The following table collects the density and formation energy for 13 crystals that contain hafnium. Every entry comes from a calculation with PBE in CP2K 2026.2.

```
crystal     structure  density (g/cm³)  formation energy (eV/atom)
HfSiGe2O8          P3              3.4                      −2.193
Sr2HfSi2O8       P4bm              4.7                      −3.061
ZrHf3S8         P-42m              6.0                      −1.389
HfCdSbN          P3m1              7.0                      −0.079
Zr2HfIn       Heusler              8.9                      −0.077
Zr2HfCN2         P3m1              9.0                      −1.586
HfTiNbN3         P3m1              9.3                      −1.528
Hf3NbO8         P-4m2              9.5                      −3.244
ZrHf            P-3m1              9.7                      −0.019
HfTa3O8          Immm              9.8                      −2.843
Hf4Ge3Sn          R3m             10.1                      −0.445
Hf4CN3          Pm-3m             13.5                      −1.720
Hf5CN4           I4/m             13.6                      −1.754
```

Plotting formation energy against density for this table would show a scatter without a clear trend.